### A table of band gap, ionisation energy and electron affinity for films that contain tellurium

For 15 films that contain tellurium the table gives band gap, ionisation energy and electron affinity, each value calculated at the LDA level with GPAW. The crystal structures were relaxed beforehand with PBEsol, and these calculations start from those structures.

```
crystal	crystal structure	film	band gap (eV)	ionisation energy (eV)	electron affinity (eV)
MgCdTeS(11-20)	P3m1	8.6 Å	1.766	6.0	4.259
TlBiTeSe(11-20)	R3m	6.5 Å	0.217	4.6	4.428
GaAgTe2(110)	I-42d	4.5 Å	1.770	5.8	4.022
CdTe(10-10)	wurtzite	4.0 Å	1.650	5.5	3.891
Pb3Te2S(100)	I4/mmm	8.9 Å	0.672	4.8	4.095
Sn2TeS(010)	Cm	4.3 Å	1.078	4.8	3.765
ZnCdTe2(11-20)	R3m	8.9 Å	1.562	5.5	3.889
MgZnCdTe3(10-10)	P6_3mc	3.9 Å	2.084	5.5	3.465
InAuTe2(11-20)	P3m1	4.5 Å	1.409	5.3	3.884
Zn2HgTe3(11-20)	P3m1	8.8 Å	1.210	5.3	4.099
ZnBeTeS(010)	Cm	7.7 Å	2.506	5.9	3.416
ZnBe2CdTe3Se(010)	Cm	6.2 Å	1.860	5.7	3.867
HgTe(110)	–	12 Å, Te at the surface	0.361	5.0	4.601
Ge2SnTe2Se(010)	Cm	4.2 Å	0.568	4.6	4.040
MgCdTe2(11-20)	P3m1	6.9 Å	2.109	5.8	3.723
```

Looking across the table, a higher ionisation energy tends to come with a larger band gap. The tendency does not hold for every pair. MgCdTeS(11-20) has the higher ionisation energy (6.0 eV against 5.5 eV for MgZnCdTe3(10-10)), yet its band gap of 1.766 eV is smaller than that of MgZnCdTe3(10-10), at 2.084 eV. If you run down the column, ZnBeTeS(010) has the largest band gap at 2.506 eV, and TlBiTeSe(11-20) has the smallest at 0.217 eV.